Here we turn to 9 tellurium vacancies. Their density of states near the Fermi level and defect formation energy, as listed in the table, come from calculations with PBE+D3(BJ) performed in VASP.

```
crystal      crystal structure                                       defect  DOS within 0.4 eV of the Fermi level (states/eV per atom)  defect formation energy (eV)
TiTaTe4                  P-3m1  Te vacancy (next to 3 Ti), cell of 23 atoms                                                      0.696                           2.9
HfTe2                CdI2 type                 Te vacancy, cell of 26 atoms                                                      0.371                           1.8
ZrHf2Te3Se3               P3m1   Te vacancy (site 3 of 3), cell of 35 atoms                                                      0.327                           3.2
WMoTe4                  P2_1/m   Te vacancy (site 2 of 4), cell of 23 atoms                                                      0.390                           2.6
W3MoTe8                     Pm   Te vacancy (site 8 of 8), cell of 23 atoms                                                      0.357                           2.5
Sn2Te2SeS                 P3m1   Te vacancy (site 2 of 2), cell of 23 atoms                                                      0.385                           0.6
TaMo3Te2S6               P-6m2                 Te vacancy, cell of 35 atoms                                                      0.253                           1.7
ReMo3Te4S4                  Pm   Te vacancy (site 2 of 4), cell of 23 atoms                                                      0.238                           1.9
CdGe2SnTe2                 R3m  Te vacancy (next to 3 Sn), cell of 23 atoms                                                      0.460                           1.0
```

The density of states near the Fermi level ranges from 0.238 states/eV per atom for the Te vacancy in ReMo3Te4S4 to 0.696 states/eV per atom for the Te vacancy in TiTaTe4. In this set, knowing the defect formation energy of a crystal says little about its density of states near the Fermi level. A mean density of states near the Fermi level of 0.292 states/eV per atom holds for the 3 crystals that contain sulfur, and one of 0.433 states/eV per atom for all other entries. All defects considered here are neutral. Their energies are given for atoms exchanged with the pure elements.